## Computed birefringence, formation energy, refractive index and maximum zone-centre phonon frequency without LO shift across crystals that contain strontium

Using VASP with LDA, we calculated the birefringence, formation energy, refractive index and maximum zone-centre phonon frequency without LO shift of 12 crystals that contain strontium. The results are tabulated here.

```
crystal           structure  birefringence, extraordinary less ordinary index  formation energy (eV/atom)  long-wavelength refractive index  max. phonon at Γ, no LO shift (cm⁻¹)
SrCaO2                 R-3m                                              0.00                       -3.23                             1.979                                   462
Sr2ZrTiO6              P4mm                                             -0.07                       -3.61                             2.276                                   807
SrTiO3     cubic perovskite                                              0.00                       -3.59                             2.524                                   559
SrCaTi2O6             I-42m                                              0.01                       -3.59                             2.525                                   838
SrO                P6_3/mmc                                              0.01                       -3.03                             1.857                                   337
Sr2ZrPbO6            P4/mmm                                             -0.02                       -2.83                             2.191                                   806
SrCaS2                 R-3m                                              0.01                       -2.32                             2.284                                   261
SrMgO2                 R-3m                                              0.00                       -2.93                             1.955                                   501
BaSrTi2O6             Fm-3m                                              0.00                       -3.56                             2.566                                   805
Sr2ZrTiO6             Fm-3m                                              0.00                       -3.63                             2.311                                   869
SrCaTe2                R-3m                                              0.01                       -1.74                             2.603                                   201
SrO               rock salt                                              0.00                       -3.12                             1.974                                   220
```

Maximum zone-centre phonon frequencies without LO shift range from 201 cm⁻¹ for SrCaTe2 to 869 cm⁻¹ for Sr2ZrTiO6 (Fm-3m). The data show a tendency for formation energy to be lower where maximum zone-centre phonon frequency without LO shift is higher. An exception is Sr2ZrPbO6, whose maximum zone-centre phonon frequency without LO shift of 806 cm⁻¹ exceeds that of SrCaO2 (462 cm⁻¹), yet whose formation energy (-2.83 eV/atom) is higher than that of SrCaO2 (-3.23 eV/atom). Sr2ZrTiO6 (P4mm) and Sr2ZrPbO6 have nearly equal maximum zone-centre phonon frequencies without LO shift (807 cm⁻¹ and 806 cm⁻¹) but clearly different formation energies (-3.61 eV/atom and -2.83 eV/atom). The 5 crystals that contain titanium have a mean maximum zone-centre phonon frequency without LO shift of 776 cm⁻¹, the others 398 cm⁻¹.